Crystals of three elements, with calculated density, minimum direct gap and volume per atom

The table listed the density, minimum direct gap and volume per atom of 13 crystals of three elements, calculated with r2SCAN+rVV10 in VASP 6.6.1.

| crystal | structure | density (g/cm³) | minimum direct gap (eV) | volume per atom (Å³) |
|---|---|---|---|---|
| B3AsN2 | R32 | 2.834 | 1.930 | 13.2 |
| Ce2HfO6 | P-3m1 | 8.280 | 1.916 | 12.4 |
| Ga3SbP2 | I-4m2 | 4.799 | 0.797 | 22.7 |
| MoH3F3 | R3m | 4.513 | 3.443 | 8.2 |
| MgTiO3 | R3m | 3.432 | 3.692 | 11.6 |
| Ge3Sn3N8 | R3 | 6.244 | 1.072 | 13.0 |
| K2BrCl | R-3m | 2.466 | 5.194 | 32.6 |
| LiInO2 | R-3m | 5.905 | 3.174 | 10.8 |
| Ge3Te2Se | P3m1 | 5.957 | 0.714 | 25.6 |
| GaAlP2 | P-4m2 | 3.252 | 1.918 | 20.2 |
| WTeS | P6_3mc | 8.865 | 1.605 | 21.4 |
| SrSnBr4 | P4/nmm | 4.668 | 3.180 | 31.2 |
| Li2ClF | P4/mmm | 2.274 | 7.213 | 12.5 |

The density ranged from 2.274 g/cm³ for Li2ClF to 8.865 g/cm³ for WTeS. The crystals with the higher density generally had the smaller minimum direct gap. Compared with Ga3SbP2, Ce2HfO6 had a higher density, 8.280 g/cm³ against 4.799 g/cm³, but a larger minimum direct gap, 1.916 eV against 0.797 eV, contrary to the tendency.